Comparing band gaps across crystals that contain silver

Below are 7 crystals that contain silver. Their band gaps come from calculations with G0W0@LDA in ABINIT. Before these calculations, the structures had been relaxed with a different method, PBE. We did not calculate the mean atomic mass. It comes directly from the formula of each crystal.

```
crystal	structure	band gap (eV)	mean atomic mass (u)
AgCl	wurtzite	2.9	71.66
TaAgO3	cubic perovskite	2.8	67.36
AgBr	rock salt	2.0	93.89
AgI	rock salt	1.8	117.39
Ag3SI	Pm-3m	1.3	96.51
Ag3SI	R3	0.9	96.51
CuAgO	Cmme	0.9	62.47
```

Looking at the band gap and the mean atomic mass together, we find no clear relation between them.